Results for crystals of space group I4_1md: density, volume per atom, formation energy and maximum zone-centre phonon frequency without LO shift

The values in the table come from SevenNet-0 calculations in SevenNet and give the density, volume per atom, formation energy and maximum zone-centre phonon frequency without LO shift of 9 crystals of space group I4_1md.

| crystal | density (g/cm³) | volume per atom (Å³) | formation energy (eV/atom) | max. phonon at Γ, no LO shift (cm⁻¹) |
|---|---|---|---|---|
| FeMoB2 | 7.6 | 9.445 | -0.480 | 598.59 |
| TaAlS4 | 4.6 | 20.140 | -0.851 | 408.21 |
| YTaO4 | 6.8 | 13.567 | -3.209 | 776.78 |
| NbP | 6.3 | 16.197 | -0.962 | 307.89 |
| SnSiO4 | 5.7 | 10.289 | -2.024 | 828.46 |
| PrAlSn | 6.0 | 26.267 | -0.546 | 314.86 |
| TaAlSe4 | 6.1 | 23.890 | -0.615 | 300.09 |
| CrMoB2 | 7.5 | 9.433 | -0.575 | 646.37 |
| TiMoB2 | 6.6 | 10.361 | -0.885 | 698.15 |

SnSiO4 has the highest maximum zone-centre phonon frequency without LO shift in the table, 828.46 cm⁻¹, and TaAlSe4 has the lowest, 300.09 cm⁻¹. In most cases, a crystal with a higher maximum zone-centre phonon frequency without LO shift has a smaller volume per atom. Compared with FeMoB2, YTaO4 has a higher maximum zone-centre phonon frequency without LO shift, 776.78 cm⁻¹ against 598.59 cm⁻¹, but a volume per atom that is larger, 13.567 Å³ against 9.445 Å³. Splitting the table, we find a mean maximum zone-centre phonon frequency without LO shift of 341.05 cm⁻¹ for the 3 crystals that contain aluminium and of 642.71 cm⁻¹ for the rest.